The formation energy, effective electron mass and mean nearest-neighbour distance given here for 17 crystals that contain oxygen are results of TPSS calculations run in VASP 6.6.1.

| crystal | formation energy (eV/atom) | electron mass (mₑ) | mean nearest-neighbour distance (Å) |
|---|---|---|---|
| Al4CO4 (Cmc2_1) | -2.3821 | 0.377 | 1.81 |
| PbZrO3 (cubic perovskite) | -2.5020 | 0.268 | 2.25 |
| Sr2MgTeO6 (Fm-3m) | -2.3851 | 0.358 | 2.12 |
| MgPb2TeO6 (Fm-3m) | -1.5461 | 0.469 | 2.12 |
| HfGeO4 (Cmmm) | -2.5667 | 0.318 | 1.96 |
| ZnSnO3 (R3c) | -1.6428 | 0.186 | 2.03 |
| Ba3Ti2SnO9 (Amm2) | -2.9003 | 1.072 | 2.13 |
| SnPbO3 (cubic perovskite) | -1.4284 | 0.244 | 2.21 |
| ScIn3O6 (Cm) | -2.0432 | 0.248 | 2.09 |
| Ca2ScTaO6 (Fm-3m) | -3.1347 | 0.551 | 2.16 |
| SnO2 (Pbca) | -1.6707 | 0.179 | 2.07 |
| Ba3HfTi2O9 (Amm2) | -3.2874 | 1.775 | 2.12 |
| Y4Hf2TiSnO14 (C2/m) | -3.3380 | 1.656 | 2.09 |
| SrSnO3 (cubic perovskite) | -2.2690 | 0.196 | 2.21 |
| HfO2 (Pca2_1) | -3.6035 | 1.801 | 2.07 |
| BaCaTi2O6 (Amm2) | -3.1851 | 0.654 | 2.06 |
| Tl3AsO3 (R3m) | -0.8342 | 0.567 | 2.15 |

A higher formation energy mostly goes with a smaller effective electron mass in this table. An exception appears when Tl3AsO3 is compared with PbZrO3. With a formation energy of -0.8342 eV/atom against -2.5020 eV/atom, Tl3AsO3 has the higher formation energy, while its effective electron mass (0.567 mₑ) is larger than that of PbZrO3 (0.268 mₑ).